# Computed degree of spin polarisation near the Fermi level and lattice parameter a across crystals of space group I-4m2

For 13 crystals of space group I-4m2, degree of spin polarisation near the Fermi level and lattice parameter a were computed with Quantum ESPRESSO 7.5 at the PBE level and are collected below.

<table>
<tr><th>crystal</th><th>degree of spin polarisation (%)</th><th>a (Å)</th></tr>
<tr><td>CaFeCoSb2</td><td>18.6</td><td>4.35</td></tr>
<tr><td>MnMoN</td><td>28.7</td><td>4.16</td></tr>
<tr><td>BaCoNiAs2</td><td>14.2</td><td>4.02</td></tr>
<tr><td>BaMnIrAs2</td><td>14.5</td><td>4.01</td></tr>
<tr><td>CsFeMoP2</td><td>43.9</td><td>3.93</td></tr>
<tr><td>TiNbO4</td><td>71.5</td><td>3.93</td></tr>
<tr><td>NbMnO4</td><td>80.9</td><td>3.93</td></tr>
<tr><td>NbVO4</td><td>88.7</td><td>3.89</td></tr>
<tr><td>MnFePt2</td><td>52.5</td><td>3.78</td></tr>
<tr><td>MnFePd2</td><td>44.2</td><td>3.77</td></tr>
<tr><td>CaFeCoBi2</td><td>58.0</td><td>3.73</td></tr>
<tr><td>Fe2CoNi</td><td>61.3</td><td>3.52</td></tr>
<tr><td>CdCo2O3</td><td>92.2</td><td>3.35</td></tr>
</table>

- With 92.2 %, the degree of spin polarisation near the Fermi level of CdCo2O3 is the highest in the set. At the other end, BaCoNiAs2 has 14.2 %.
- The data show a tendency for lattice parameter a to be smaller where degree of spin polarisation near the Fermi level is higher.
- For TiNbO4 and MnFePd2, the trend is reversed: 71.5 % against 44.2 % in degree of spin polarisation near the Fermi level, but 3.93 Å against 3.77 Å in lattice parameter a, so the lattice parameter a of TiNbO4 is larger.
- A mean degree of spin polarisation near the Fermi level of 83.3 % is found for the 4 crystals that contain oxygen. The remaining crystals average 37.3 %.